Calculations with PET-MAD-S 1.6+D3(BJ) in UPET 0.3.1 provided the elastic constant C13 and Debye temperature of the 10 crystals that contain copper collected in the following table.

| crystal | structure | C13 (GPa) | elastic Debye temperature (K) |
|---|---|---|---|
| AlCuTe2 | P3m1 | 29.2 | 222 |
| CdCu2SiSe4 | I-42m | 56.5 | 247 |
| GaCd2CuS4 | I-42m | 64.0 | 260 |
| GaCuSe2 | I-42d | 56.0 | 267 |
| Cu2HgSiS4 | I-42m | 66.0 | 287 |
| Cu2AgPSe4 | I-42m | 54.3 | 224 |
| In3CuP2Te2 | P-4m2 | 48.2 | 232 |
| Zn2GaCuS4 | I-42m | 66.6 | 344 |
| Be2GaCuS4 | I-42m | 72.2 | 479 |
| AlCuTeS | P-4 | 55.9 | 293 |

The values of the elastic constant C13 span the interval between 29.2 GPa, found for AlCuTe2, and 72.2 GPa, found for Be2GaCuS4. As a rule, though with some deviations, the crystals whose Debye temperature is higher are also those whose elastic constant C13 is higher. One deviation concerns AlCuTeS and GaCd2CuS4. The Debye temperature is higher for AlCuTeS, at 293 K against 260 K, but the elastic constant C13 of AlCuTeS, 55.9 GPa, is lower than that of GaCd2CuS4, 64.0 GPa. On average, the elastic constant C13 is 44.4 GPa for the 3 crystals that contain tellurium and 62.2 GPa for the others.